## Comparing transverse speed of sound, mean nearest-neighbour distance, density and lattice thermal conductivity at 300 K across crystals that contain selenium

For 7 crystals that contain selenium, the transverse speed of sound, mean nearest-neighbour distance, density and lattice thermal conductivity at 300 K were calculated with PET-MAD-S 1.6+D3(BJ). The calculations were done in UPET 0.3.1. The table shows the results.

| crystal | transverse speed of sound (km/s) | mean nearest-neighbour distance (Å) | density (g/cm³) | lattice thermal conductivity at 300 K (W/(m K)) |
|---|---|---|---|---|
| MgZnSe2 (P3m1) | 2.239 | 2.474 | 4.26 | 15.62 |
| Zn2CdHgSe4 (R3m) | 1.778 | 2.509 | 6.20 | 1.06 |
| CdSe (zinc blende) | 1.613 | 2.641 | 5.60 | 8.70 |
| Mg3Te2Se (I-4m2) | 2.006 | 2.683 | 3.69 | 11.09 |
| MgCd4Te3Se2 (R3m) | 1.584 | 2.694 | 5.32 | 3.13 |
| Na4SeS (Pmmn) | 2.749 | 2.812 | 2.37 | 4.09 |
| Na8Se3S (Pm-3m) | 2.576 | 2.846 | 2.57 | 4.38 |

The density and the transverse speed of sound seem to move in opposite directions. There may be exceptions to this. The trend does not hold for Zn2CdHgSe4 and MgCd4Te3Se2. Zn2CdHgSe4 has a density of 6.20 g/cm³, while MgCd4Te3Se2 has 5.32 g/cm³. However, Zn2CdHgSe4 has a transverse speed of sound of 1.778 km/s, which is higher than the 1.584 km/s of MgCd4Te3Se2. A mean transverse speed of sound of 1.658 km/s is found for the 3 crystals that contain cadmium. The remaining crystals give a mean of 2.393 km/s. Na4SeS has a transverse speed of sound of 2.749 km/s. This is the highest transverse speed of sound in the table. MgCd4Te3Se2 has the lowest transverse speed of sound, at 1.584 km/s.